**Crystals of space group P2_1/c: minimum direct gaps**

The numbers below are calculated, not measured: minimum direct gaps for 10 crystals of space group P2_1/c, obtained with LDA in VASP 6.6.1. Before these calculations, the structures had been relaxed with a different method, PBE+D3(BJ). Only the mean atomic mass is not a result of the calculations, since it is just the formula weight divided by the number of atoms.

| crystal | minimum direct gap (eV) | mean atomic mass (u) |
|---|---|---|
| CuTe2Br | 0.7 | 100 |
| CuTe2Cl | 0.7 | 89 |
| CuTe2I | 0.7 | 111 |
| AsCl5 | 1.4 | 42 |
| As2S3 | 1.6 | 49 |
| NbCl5 | 2.1 | 45 |
| NaNbCl6 | 2.1 | 41 |
| PCl5 | 2.3 | 35 |
| TaCl5 | 2.6 | 60 |
| As2O3 | 3.8 | 40 |

If you take the 3 entries that contain tellurium, their minimum direct gap averages 0.7 eV. For the others the average is 2.3 eV. There is a general tendency for the minimum direct gap to be smaller when the mean atomic mass is higher, but it is a tendency, not a strict rule. For TaCl5 and AsCl5, the mean atomic mass is 60 u and 42 u, and the minimum direct gap is 2.6 eV and 1.4 eV. Here the crystal with the higher mean atomic mass has the larger minimum direct gap, against the tendency.